Values of volume per atom, density of states near the Fermi level and density for a set of crystals of three elements

Here are 9 crystals of three elements with their volume per atom, density of states near the Fermi level and density, calculated with PBE+D4 using CP2K. Only the mean atomic mass is not a result of the calculations, since it follows from the formula.

| crystal | mean atomic mass (u) | volume per atom (Å³) | DOS within 0.2 eV of the Fermi level (states/eV per atom) | density (g/cm³) |
|---|---|---|---|---|
| CuBiO2 (P4mm) | 76.13 | 14.2 | 0.184 | 8.92 |
| CuHgBr2 (P-4m2) | 105.99 | 25.8 | 0.608 | 6.83 |
| LiAgF3 (R3c) | 34.36 | 12.6 | 0.559 | 4.51 |
| Ga3AsN2 (Imm2) | 52.02 | 14.6 | 0.049 | 5.91 |
| CsTlBr3 (cubic perovskite) | 115.40 | 39.6 | 0.232 | 4.84 |
| AlBP2 (P-3m1) | 24.93 | 15.2 | 0.315 | 2.72 |
| Cu2BrN (P-4m2) | 55.25 | 16.2 | 0.527 | 5.68 |
| LiAgH3 (R3c) | 23.57 | 9.3 | 0.093 | 4.22 |
| Li2CuAs (Heusler) | 38.09 | 13.1 | 0.305 | 4.84 |

- Broadly speaking, a crystal with a larger volume per atom also has a higher mean atomic mass, but the pattern is not strict.
- Compare AlBP2 with CuBiO2. The volume per atom of AlBP2 is larger (15.2 Å³ against 14.2 Å³), and still its mean atomic mass of 24.93 u is lower than that of CuBiO2, which is 76.13 u.
- CsTlBr3 has the largest volume per atom in the table, at 39.6 Å³, and LiAgH3 the smallest, at 9.3 Å³.